MACE was used with MACE-MPA-0 to calculate the elastic constant C12, density and elastic constant C13 of the 14 crystals of three elements tabulated below.

| crystal | structure | C12 (GPa) | density (g/cm³) | C13 (GPa) |
|---|---|---|---|---|
| Co4PdPt5 | P4/m | 254 | 15.386 | 174.7 |
| Ta2RuN3 | P3 | 847 | 12.708 | 157.7 |
| Nb6As5P | P-62m | 81 | 7.764 | 122.4 |
| NiCuIr | P3m1 | 182 | 13.729 | 118.5 |
| Al2CoPt | P3m1 | 108 | 8.967 | 111.7 |
| Si2SnC | I-42d | 87 | 4.549 | 79.9 |
| Al2PN | P3m1 | 84 | 2.703 | 74.5 |
| Al7GaNi4 | R3m | 74 | 4.487 | 71.4 |
| CoNiSn2 | P6/mmm | 94 | 8.621 | 65.7 |
| HfAl8Co4 | I4/mmm | 68 | 5.852 | 57.1 |
| Mg2ZnAg3 | R-3m | 52 | 6.400 | 44.0 |
| ZnPb6Se7 | R-3m | 60 | 7.781 | 38.0 |
| SrCd2P2 | P-3m1 | 43 | 5.106 | 33.6 |
| Zn2SnS3 | P3m1 | 45 | 4.042 | 23.5 |

As a rule, though not without exception, a higher density is accompanied by a higher elastic constant C12 in this set. The trend does not hold for Mg2ZnAg3 and Al2PN. Although Mg2ZnAg3 has the higher density of the two (6.400 g/cm³ versus 2.703 g/cm³), its elastic constant C12 of 52 GPa is lower than that of Al2PN (84 GPa).